# Table of formation energy and density for crystals of space group P2/m

Listed here are formation energy and density for 9 crystals of space group P2/m. They were obtained from calculations with MACE at the MACE-MPA-0+D3(BJ) level. Unlike the other columns, the mean atomic mass is obtained from the formula and not computed.

| crystal | mean atomic mass (u) | formation energy (eV/atom) | density (g/cm³) |
|---|---|---|---|
| InAgI4 | 121.71 | −0.71 | 5.948 |
| CuSbI4 | 115.48 | −0.49 | 5.604 |
| BaSrBi4O12 | 69.60 | −1.59 | 6.730 |
| InCu7O4 | 51.97 | −0.43 | 6.379 |
| BaSrSb4O12 | 50.22 | −2.16 | 5.436 |
| BaSrAs4O12 | 39.81 | −2.00 | 4.981 |
| HfTi2GeO8 | 39.57 | −2.99 | 6.109 |
| Mg4HfSnO8 | 37.32 | −2.85 | 5.458 |
| BaSrP4O12 | 30.05 | −2.50 | 4.411 |

Crystals with a higher formation energy tend to have a higher mean atomic mass as well, though not in every case. InCu7O4 and InAgI4 do not follow this tendency. InCu7O4 has the higher formation energy (−0.43 eV/atom against −0.71 eV/atom), but its mean atomic mass (51.97 u) is lower than that of InAgI4 (121.71 u). Another case: with formation energy values of −2.50 eV/atom for BaSrP4O12 and −2.99 eV/atom for HfTi2GeO8, BaSrP4O12 has the higher formation energy, while its mean atomic mass of 30.05 u is lower than the value of 39.57 u found for HfTi2GeO8.

The results say nothing about whether every crystal listed can be produced. Some of them exist only on paper.